## Values of defect formation energy and maximum shift of a host atom in point defects in crystals that contain copper

For 15 point defects in crystals that contain copper, the defect formation energy and maximum shift of a host atom given below were calculated with r2SCAN using the unnamed plane-wave code.

```
crystal     crystal structure                                                                      defect  defect formation energy (eV)  max. shift of a host atom (Å)
Cu3Ge                P6_3/mmc                                         Cu-on-Ge antisite, cell of 24 atoms                         −0.01                           0.05
AlGaCu2S4                 I-4                                  Cu vacancy (site 2 of 2), cell of 31 atoms                          0.92                           0.08
Cu3Se2                P-42_1m                                  Cu vacancy (7-fold site), cell of 29 atoms                          0.47                           0.08
SrCaCu2P2               P-3m1                                                Cu vacancy, cell of 23 atoms                          0.61                           0.10
LiIn2CuTe4                I-4  Li-on-Cu antisite, +2% biaxial strain in the (001) plane, cell of 32 atoms                         −1.70                           0.12
CuAuSn2                 P-6m2                                                Au vacancy, cell of 31 atoms                          0.78                           0.13
AlCu6Sn                  Pmm2                                  Cu vacancy (site 2 of 4), cell of 31 atoms                          0.70                           0.14
Ba2CuO2F                 R-3m                                                 O vacancy, cell of 41 atoms                          5.13                           0.17
SrCu2O3                  Cmmm                                                Sr vacancy, cell of 35 atoms                          6.30                           0.20
Cu3AuSn4                 P2/m                           Sn-on-Cu antisite (site 1 of 3), cell of 32 atoms                          1.06                           0.23
AlCu                     C2/m                                  Cu vacancy (site 2 of 3), cell of 29 atoms                          1.05                           0.24
CuBi                NiAs type                                         Bi-on-Cu antisite, cell of 32 atoms                          1.76                           0.27
Cu2HgSnSe4              I-42m                                         Sn-on-Se antisite, cell of 32 atoms                          1.73                           0.42
InCu7O4                  C2/m                                           In interstitial, cell of 37 atoms                          1.19                           2.45
LaCuAuGe2               I-4m2                                           La interstitial, cell of 26 atoms                          3.61                           2.58
```

Of all entries, the highest defect formation energy belongs to the Sr vacancy in SrCu2O3 (6.30 eV) and the lowest defect formation energy to the Li-on-Cu antisite in LiIn2CuTe4 (−1.70 eV). In most pairs of crystals, the one whose maximum shift of a host atom is larger also has the higher defect formation energy. Take the In interstitial in InCu7O4 and the Sr vacancy in SrCu2O3. The maximum shift of a host atom of the In interstitial in InCu7O4 is larger, 2.45 Å against 0.20 Å, but its defect formation energy, 1.19 eV, is lower than that of the Sr vacancy in SrCu2O3, 6.30 eV. The Cu vacancy in AlCu is a further exception when compared with the O vacancy in Ba2CuO2F. Its maximum shift of a host atom is larger, 0.24 Å versus 0.17 Å, but its defect formation energy is lower, 1.05 eV versus 5.13 eV. Averaged over the 3 crystals that contain oxygen, the defect formation energy is 4.21 eV, compared with 0.92 eV for the remaining entries.